Results for crystals that contain copper: formation energy and volume per atom

For 7 crystals that contain copper, the formation energy and volume per atom were calculated with PW91 in SIESTA. The results follow. The column of mean atomic mass derives from composition alone.

```
crystal             formation energy (eV/atom)  volume per atom (Å³)  mean atomic mass (u)
AlCuO2 (P6_3/mmc)                      -2.1126                  10.3                 30.63
Ba2CuTe3 (P-6)                         -0.8383                  49.0                120.17
CuAu3Sn4 (C2/m)                        -0.0664                  23.0                141.16
Cu3AuSn4 (C2/m)                        -0.0076                  20.4                107.81
Cu2Ag3AuSn2 (Pm)                        0.0461                  17.9                110.64
Cu3Ir (Cu3Au type)                      0.1303                  12.6                 95.71
Nb2Cu (P4/mmm)                          0.6574                  18.2                 83.12
```

The formation energy ranges from -2.1126 eV/atom for AlCuO2 to 0.6574 eV/atom for Nb2Cu. Knowing the mean atomic mass of a crystal in this table says little about its formation energy.